## The net spin moment per atom, density and volume per atom of crystals of space group P4/mmm

Using GPAW 26.7.0 at the PBE level, we have calculated the net spin moment per atom, density and volume per atom of 13 crystals of space group P4/mmm, and the table below sets them side by side.

```
crystal	net moment per atom (μB)	density (g/cm³)	volume per atom (Å³)
CeIn5Rh	0.1	8.118	23.878
TiCrPb2O6	0.2	8.384	12.086
HfVGe2	0.2	8.441	18.428
TiCrC2	0.3	5.466	9.408
TiNbAl2Co4	0.4	6.949	12.859
CoCu2Ag	0.4	9.191	13.275
NbCrSiC	0.4	5.921	12.971
SrCaCo2O4	0.5	5.115	12.563
SrCoO2	0.5	5.550	13.355
Fe2Pd9Pt	0.8	11.714	14.938
MnFe2Pt9	1.1	17.698	15.031
Fe5Co2Ni2Pd	1.9	8.536	12.078
Mn2CoNi	2.2	7.775	12.147
```

The net spin moment per atom does not appear to follow the volume per atom in any clear way across this table. A similar volume per atom does not guarantee a similar net spin moment per atom. For TiCrPb2O6 and Mn2CoNi the volume per atom is 12.086 Å³ and 12.147 Å³, but the net spin moment per atom is 0.2 μB and 2.2 μB. If we separate out the 3 crystals that contain iron, their mean net spin moment per atom comes to 1.3 μB, compared with 0.5 μB for the others. The net spin moment per atom is largest for Mn2CoNi, where it reaches 2.2 μB, and smallest for CeIn5Rh, where it comes to 0.1 μB.